**Results for crystals that contain antimony, band gaps**

For 7 crystals that contain antimony, the band gaps were computed with HSEsol in VASP. The table shows them. The structures used here were relaxed beforehand with PBE. The mean atomic mass column comes from the formula, not from the calculations.

```
crystal             mean atomic mass (u)  band gap (eV)
Li2BiSbO6 (P4/m)                    44.1          0.892
BiSbO4 (Cmmm)                       65.8          1.812
Al5SbAs3P (Imm2)                    51.2          1.728
Ga7Sb3As4 (R3)                      82.4          0.598
SrHfSb2Se2 (P4mm)                  111.3          0.000
Al4GaInSb6 (P3m1)                   85.3          0.781
Ag3Bi2SbS6 (P-3m1)                  88.0          0.711
```

The band gap ranges from 0.000 eV for SrHfSb2Se2 to 1.812 eV for BiSbO4. There is a tendency for the band gap to be smaller in crystals whose mean atomic mass is higher. Compare BiSbO4 with Li2BiSbO6: mean atomic mass 65.8 u against 44.1 u, band gap 1.812 eV against 0.892 eV. The mean atomic mass of BiSbO4 is higher, and still its band gap is larger.

These results say nothing about whether every crystal here can be made, and some exist only on paper.